**Crystals that contain hafnium: mean nearest-neighbour distance, band gap and density**

For 12 crystals that contain hafnium I calculated the mean nearest-neighbour distance, band gap and density with PBE+rVV10L, using VASP 6.6.1. The results are in the table below. The mean atomic mass needs no calculation and follows directly from each formula.

```
crystal                    mean nearest-neighbour distance (Å)  mean atomic mass (u)  band gap (eV)  density (g/cm³)
ZrHfTi2O8 (P1)                                           1.921                    41          2.854             6.20
ZrHfSiGeO8 (I-4m2)                                       1.770                    42          4.655             6.04
HfSiO4 (F-43m)                                           1.682                    45          4.598             3.22
HfTiO4 (Pc)                                              1.921                    48          2.842             7.36
KLaHf2O6 (P4/mmm)                                        2.213                    63          3.450             7.54
KHf2BiO6 (P4/mmm)                                        2.213                    70          2.122             8.38
HfTiPb2O6 (P4/mmm)                                       2.151                    74          1.630             9.23
HfPbO3 (cubic perovskite)                                2.241                    87          2.398            10.15
HfPbO3 (P4mm)                                            2.153                    87          2.247            10.04
HfTiSe4 (Imma)                                           2.597                    90          0.000             6.34
HfC (P6_3mc)                                             2.196                    95          0.000            10.81
HfTeS (P3m1)                                             2.660                   113          0.000             7.09
```

Where the band gap is larger, the mean atomic mass is usually lower. One exception is HfSiO4: its band gap is larger than that of ZrHfTi2O8 (4.598 eV against 2.854 eV), yet its mean atomic mass is higher (45 u against 41 u). A further case is HfPbO3 (cubic perovskite) compared with KHf2BiO6. Its band gap is larger (2.398 eV versus 2.122 eV), and still the mean atomic mass comes out higher for HfPbO3 (cubic perovskite), at 87 u against 70 u for KHf2BiO6. For the crystals that contain oxygen, 9 in all, the band gap averages 2.977 eV. For the remaining ones it averages 0.000 eV.